**Crystals of two elements compared by mean nearest-neighbour distance, density and isotopically pure lattice thermal conductivity at 300 K**

This table holds mean nearest-neighbour distance, density and isotopically pure lattice thermal conductivity at 300 K for 13 crystals of two elements. The values come from PET-OMAD-S+D3(BJ) calculations run in UPET.

```
crystal,structure,mean nearest-neighbour distance (Å),density (g/cm³),"lattice thermal conductivity at 300 K, single isotopes (W/(m K))"
K2Se,antifluorite,3.2282,2.519,3.53
InSb,zinc blende,2.7874,5.891,13.80
CdTe,zinc blende,2.7768,6.045,6.23
MgSe,rock salt,2.6863,4.423,14.79
BaF2,fluorite,2.6490,5.086,7.16
SrO,rock salt,2.5368,5.270,14.22
GaAs,zinc blende,2.4266,5.459,35.28
ZnS,zinc blende,2.2979,4.331,54.38
ZnO,rock salt,2.1189,7.102,9.86
MgO,rock salt,2.0906,3.662,72.24
HfO2,P2_1/c,2.0559,10.514,14.21
GeC,wurtzite,1.9617,6.017,908.32
ZnO,wurtzite,1.9587,5.825,47.16
```

The mean nearest-neighbour distance and the isotopically pure lattice thermal conductivity at 300 K tend to move in opposite directions: a larger mean nearest-neighbour distance usually comes with a lower isotopically pure lattice thermal conductivity at 300 K. MgSe and ZnO (rock salt) go against this. The mean nearest-neighbour distance is 2.6863 Å for MgSe and 2.1189 Å for ZnO (rock salt), while the isotopically pure lattice thermal conductivity at 300 K is 14.79 W/(m K) for MgSe and 9.86 W/(m K) for ZnO (rock salt), so MgSe has the higher isotopically pure lattice thermal conductivity at 300 K despite its larger mean nearest-neighbour distance. A close match in mean nearest-neighbour distance does not mean a close isotopically pure lattice thermal conductivity at 300 K: GeC (1.9617 Å, 908.32 W/(m K)) and ZnO (wurtzite) (1.9587 Å, 47.16 W/(m K)) show this.